## Table of density and effective hole mass for crystals that contain lithium

Values of density and effective hole mass for 10 crystals that contain lithium follow. They were calculated with SCAN in VASP.

```
crystal	structure	density (g/cm³)	hole mass (mₑ)
Li6AsP	P-6m2	2.0	0.564
NaLiO	P6_3/mmc	2.5	1.567
NaLi2As	Heusler	2.9	0.321
RbLi2Sb	Heusler	3.6	0.258
CsLi2Sb	Heusler	3.9	0.250
CsLiSe	P4/nmm	4.2	1.032
NaLiTaNbO6	R3	5.8	2.392
LiTaNbHO6	R3	6.5	1.676
NaLiTa2O6	R3	7.2	2.530
LiTaO3	R3c	7.5	1.810
```

Crystals with a larger effective hole mass mostly have a higher density. Compared with CsLi2Sb, Li6AsP has the larger effective hole mass (0.564 mₑ against 0.250 mₑ), yet its density of 2.0 g/cm³ is lower than the 3.9 g/cm³ of CsLi2Sb. Averaged over the 4 crystals that contain tantalum, the density is 6.8 g/cm³. Over the others it is 3.2 g/cm³.